Formation energy and Grüneisen parameter in a set of crystals of three elements

The table below lists the formation energy and Grüneisen parameter of 9 crystals of three elements, calculated with PBE in Quantum ESPRESSO 7.5.

```
crystal  structure  formation energy (eV/atom)  Grüneisen parameter at 300 K
B2AsN        P-4m2                      0.1175                           1.4
YScCu2     Heusler                     -0.2491                           1.5
Al2SbAs      P-4m2                     -0.2974                           0.6
Al2SbP       P-4m2                     -0.3306                           0.6
Al2NiRu    Heusler                     -0.6640                           1.8
ScInN2      P4/mmm                     -0.7400                           2.2
Sc4SN3       Pm-3m                     -1.6858                           2.7
MgZnO2      P4/mmm                     -1.9853                           1.9
CaMg3O4      Pm-3m                     -2.6086                           2.0
```

For the rest of the table the mean Grüneisen parameter is 1.9, whereas for the 3 crystals that contain aluminium it is 1.0. In general, the Grüneisen parameter is smaller where the formation energy is higher. The trend does not hold for all pairs. The formation energy of YScCu2 is higher than that of Al2SbP (-0.2491 eV/atom against -0.3306 eV/atom), but its Grüneisen parameter is larger (1.5 against 0.6).